Calculations with PBEsol, run in Quantum ESPRESSO, supplied the electron affinity, minimum direct gap, surface energy and ionisation energy of the 9 films that contain chlorine collected in the table below.

```
crystal          crystal structure    film  electron affinity (eV)  minimum direct gap (eV)  surface energy (J/m²)  ionisation energy (eV)
SrCaPCl(110)                P4/mmm  12.1 Å                     2.8                    0.576                    0.3                     3.4
Li2AgCl3(010)                 Immm   7.9 Å                     2.8                    3.113                    0.2                     5.8
RbKCl2(11-20)                 R-3m   9.0 Å                     1.4                    4.378                    0.3                     5.8
Na5BrCl4(11-20)               R-3m   6.0 Å                     2.1                    3.813                    0.4                     5.9
Rb2CdCl4(100)               I4/mmm   7.8 Å                     2.9                    3.490                    0.2                     6.0
TlBiCl4(010)                  Cmmm  15.2 Å                     4.7                    1.733                    0.0                     6.4
CsSrCl3(110)                  Cmcm   8.3 Å                     2.1                    4.801                    0.3                     6.9
LiCl(001)                rock salt   7.7 Å                     1.2                    5.928                    0.2                     7.0
CaCl2(001)                    Pnnm   8.2 Å                     2.0                    5.199                    0.4                     7.2
```

At one end of the range stands LiCl(001), whose minimum direct gap of 5.928 eV is the largest here. At the other end is SrCaPCl(110), with 0.576 eV. The electron affinity and the minimum direct gap tend to pull in opposite directions: where the electron affinity is larger, the minimum direct gap is usually smaller. The comparison between Rb2CdCl4(100) and SrCaPCl(110) breaks the pattern. The electron affinity is 2.9 eV for Rb2CdCl4(100) and 2.8 eV for SrCaPCl(110), but the minimum direct gap of Rb2CdCl4(100), 3.490 eV, is larger than the 0.576 eV found for SrCaPCl(110).